Ionisation energy, band gap and electron affinity computed for films with (0001) faces

Below are the ionisation energy, band gap and electron affinity of 9 films with (0001) faces. The calculations used PW91 as implemented in VASP. The crystal structures were relaxed with PBEsol before these calculations.

```
crystal           crystal structure                    film  ionisation energy (eV)  band gap (eV)  electron affinity (eV)
Sc2O3(0001)                   P-3m1                  11.1 Å                   7.035          3.892                    3.14
SiO2(0001)                   P3_221                   7.3 Å                   8.546          3.649                    4.90
TiZnO3(0001)                    R-3                   9.2 Å                   6.499          3.110                    3.39
Si3N4(0001)                  P6_3/m                   7.3 Å                   5.830          1.916                    3.91
Si(0001)                   P6_3/mmc         9.5 Å, H-capped                   4.691          0.881                    3.81
Ba9Al2GaN9(0001)                  –  8 Å, Al at the surface                   2.915          0.669                    2.25
Ba9GaIn2N9(0001)                  –  8 Å, In at the surface                   3.066          0.665                    2.40
Ba3GaN3(0001)                     –  8 Å, Ga at the surface                   2.926          0.635                    2.29
Ba9Sc2GaN9(0001)                  –  8 Å, Sc at the surface                   2.384          0.391                    1.99
```

Sc2O3(0001) has the largest band gap in the table, 3.892 eV, and Ba9Sc2GaN9(0001) has the smallest band gap, 0.391 eV. The band gap and the ionisation energy tend to rise together: a larger band gap usually comes with a higher ionisation energy.

Sc2O3(0001) and SiO2(0001) run counter to this tendency. The band gap of Sc2O3(0001) (3.892 eV) exceeds that of SiO2(0001) (3.649 eV), whereas the ionisation energy of Sc2O3(0001) (7.035 eV) is lower than that of SiO2(0001) (8.546 eV). The mean band gap is 3.550 eV among the 3 crystals that contain oxygen and 0.860 eV among the rest.